The table lists 8 carbon interstitials. For each one it gives the maximum shift of a host atom and defect formation energy. All values were calculated with PET-MAD-S 1.6 in UPET.

```
crystal  crystal structure                            defect  max. shift of a host atom (Å)  defect formation energy (eV)
GeSn4C3                R3m  C interstitial, cell of 33 atoms                          1.839                           2.9
HfN              rock salt  C interstitial, cell of 33 atoms                          1.376                           4.2
AlCuIr                Pmmm  C interstitial, cell of 25 atoms                          1.095                           0.9
TaNbCN                 R3m  C interstitial, cell of 29 atoms                          0.810                           3.9
Ge7C                  P3m1  C interstitial, cell of 33 atoms                          0.740                           1.2
SiC                     Cm  C interstitial, cell of 25 atoms                          0.722                           3.4
NbB2                P6/mmm  C interstitial, cell of 25 atoms                          0.199                           5.8
LuH2              fluorite  C interstitial, cell of 25 atoms                          0.175                           1.0
```

Of all crystals in the table, the C interstitial in GeSn4C3 has the largest maximum shift of a host atom (1.839 Å). The C interstitial in LuH2 has the smallest maximum shift of a host atom (0.175 Å). The defect formation energy does not tell you much about the maximum shift of a host atom here. We see no clear trend. Defect energies here refer to the pure elements as the source and sink of atoms. The defects are neutral.